The Debye temperature and elastic constant C44 of 10 crystals of space group R3m that contain tin were determined by PBEsol calculations in the unnamed code and are presented below.

| crystal | elastic Debye temperature (K) | C44 (GPa) |
|---|---|---|
| CuAgSn | 198.85 | 33.25 |
| Sn4Te3Se | 204.47 | 39.53 |
| CdSnAsP | 226.19 | 17.44 |
| SnTe | 227.10 | 50.70 |
| ZnSnAsP | 291.31 | 24.78 |
| Zr2AuRhSn2 | 305.68 | 58.16 |
| Zr2CoAuSn2 | 325.33 | 71.49 |
| CdCu3SiSnO8 | 341.46 | 39.30 |
| ZrSn2N4 | 487.25 | 73.03 |
| Mg3CdSiSnO8 | 533.75 | 60.70 |

Of all entries, ZrSn2N4 shows the highest elastic constant C44, 73.03 GPa, whereas the elastic constant C44 of CdSnAsP, 17.44 GPa, is the lowest. A higher elastic constant C44 is, for the most part, accompanied by a higher Debye temperature. A counterexample is given by Sn4Te3Se and ZnSnAsP. With an elastic constant C44 of 39.53 GPa, Sn4Te3Se exceeds ZnSnAsP (24.78 GPa) in this respect, but its Debye temperature, 204.47 K, is lower than the 291.31 K found for ZnSnAsP. With elastic constant C44 values of 39.53 GPa and 39.30 GPa, Sn4Te3Se and CdCu3SiSnO8 are nearly matched, yet their Debye temperature is 204.47 K and 341.46 K, respectively. Averaged over the 3 crystals that contain zirconium, the elastic constant C44 is 67.56 GPa. The other crystals average 37.96 GPa.